The table lists the density, volume per atom and density of states near the Fermi level of 15 crystals of space group I4/mmm, calculated with r2SCAN in GPAW 26.7.0. The mean atomic mass in the table was not a calculated result but followed from the formula.

| crystal | mean atomic mass (u) | density (g/cm³) | volume per atom (Å³) | DOS within 0.2 eV of the Fermi level (states/eV per atom) |
|---|---|---|---|---|
| K2CoF4 | 30.45 | 3.3 | 15.22 | 0.567 |
| Co2NiSi6 | 38.34 | 5.0 | 12.71 | 0.229 |
| BeCu2S2 | 40.04 | 4.6 | 14.56 | 0.241 |
| As2SeO2 | 52.16 | 6.1 | 14.26 | 0.042 |
| SrCu2P2 | 55.33 | 5.5 | 16.78 | 0.228 |
| ScCu2 | 57.35 | 6.4 | 14.93 | 0.360 |
| Ga3SbS4 | 57.40 | 4.8 | 19.67 | 0.420 |
| ScAl2GaAs4 | 58.54 | 5.0 | 19.26 | 0.336 |
| YScAl2As4 | 60.94 | 4.8 | 21.01 | 0.204 |
| TiGe2 | 64.38 | 6.7 | 16.01 | 0.833 |
| AlMo2 | 72.96 | 7.8 | 15.48 | 0.778 |
| SrRh2Ge2 | 87.74 | 7.6 | 19.17 | 0.278 |
| BaPt2B2 | 109.82 | 10.2 | 17.83 | 0.273 |
| TlCu2Te2 | 117.33 | 7.8 | 24.93 | 0.337 |
| Zr2Au | 126.47 | 9.9 | 21.13 | 0.443 |

- TlCu2Te2 had the largest volume per atom, at 24.93 Å³, and Co2NiSi6 the smallest, at 12.71 Å³.
- The mean atomic mass mostly rose with the volume per atom across the table.
- An exception appeared between Ga3SbS4 and AlMo2. The volume per atom was 19.67 Å³ for Ga3SbS4 and 15.48 Å³ for AlMo2, but the mean atomic mass was 57.40 u and 72.96 u, so the mean atomic mass of Ga3SbS4 was lower.
- With an almost equal volume per atom, at 21.01 Å³ and 21.13 Å³, YScAl2As4 and Zr2Au still differed in the mean atomic mass, at 60.94 u and 126.47 u.